This table holds work function and surface energy of 8 films with (101) faces, all worked out by calculation in VASP 6.6.1 with r2SCAN.

| crystal | crystal structure | film | work function (eV) | surface energy (J/m²) |
|---|---|---|---|---|
| TlNi2S2(101) | I4/mmm | 3.6 Å | 4.64 | 0.4 |
| VO2(101) | rutile | 9.5 Å | 5.15 | 1.0 |
| Th2Ag(101) | I4/mcm | 4.5 Å | 3.23 | 1.2 |
| Mg2Pt(101) | I4/mcm | 14.7 Å | 3.86 | 1.2 |
| Th3Si2(101) | P4/mbm | 7.3 Å | 3.18 | 1.6 |
| Zr2Ni(101) | I4/mcm | 10.0 Å | 3.51 | 1.9 |
| TiAl(101) | P4/mmm | 11.5 Å | 4.35 | 1.9 |
| IrO2(101) | rutile | 7.7 Å | 5.31 | 2.0 |

At the top of the range in surface energy stands IrO2(101), with 2.0 J/m². At the bottom stands TlNi2S2(101), with 0.4 J/m². The work function and the surface energy appear unrelated across this table.